# Calculated longitudinal speed of sound, Debye temperature and elastic constant C11 of crystals that contain beryllium

This table covers 10 crystals that contain beryllium. For each crystal it gives the longitudinal speed of sound, Debye temperature and elastic constant C11. The values come from calculations with PET-OMat-S in UPET.

```
crystal        structure  longitudinal speed of sound (km/s)  elastic Debye temperature (K)  C11 (GPa)
BeCd5Te4Se2         P3m1                                3.32                            176         57
Mg2BeCd2Te5          R3m                                3.43                            179         54
Be4CdTe5           I-4m2                                4.17                            271         94
BeTe         zinc blende                                4.66                            327         94
Be4CdSe5           I-4m2                                5.03                            356        124
BeSe         zinc blende                                5.88                            452        126
BeFeCo2           P4/mmm                                6.31                            551        317
CaBe3O4            I-42m                                8.03                            595        256
Be4SeS3            P-43m                                7.69                            616        148
BeS          zinc blende                                8.74                            710        156
```

Crystals with a higher elastic constant C11 mostly have a higher longitudinal speed of sound as well. The tendency does not hold for BeFeCo2 and BeS. The elastic constant C11 of BeFeCo2 is 317 GPa, that of BeS is 156 GPa. The longitudinal speed of sound of BeFeCo2 is 6.31 km/s, that of BeS is 8.74 km/s, so it is lower for BeFeCo2. Averaged over the 4 crystals that contain tellurium, the elastic constant C11 is 75 GPa. Averaged over the others, it is 188 GPa. The elastic constant C11 falls steadily in the series BeS 156 GPa, BeSe 126 GPa, BeTe 94 GPa. Here one element is replaced by heavier members of its group.